# Net spin moments per atom for crystals that contain cobalt

Using Elk 10.4.9 with PBEsol, we calculated the net spin moments per atom of 6 crystals that contain cobalt, and the results are collected in the table. Structures used here were relaxed beforehand with PBE. Unlike the other columns, the mean atomic mass comes directly from the formula, not from calculation.

```
crystal      structure  net moment per atom (μB)  mean atomic mass (u)
CoGe         CsCl type                      0.38                 65.78
CoSi         CsCl type                      0.27                 43.51
FeCo2SnB        P4/mmm                      0.26                 60.65
Al2CoPt        Heusler                      0.25                 76.99
FeCo2SnC        P4/mmm                      0.24                 60.89
Co2Si     antifluorite                      0.18                 48.65
```

Here, net spin moment per atom and mean atomic mass show no consistent connection. Values of net spin moment per atom range from 0.18 μB for Co2Si up to 0.38 μB for CoGe.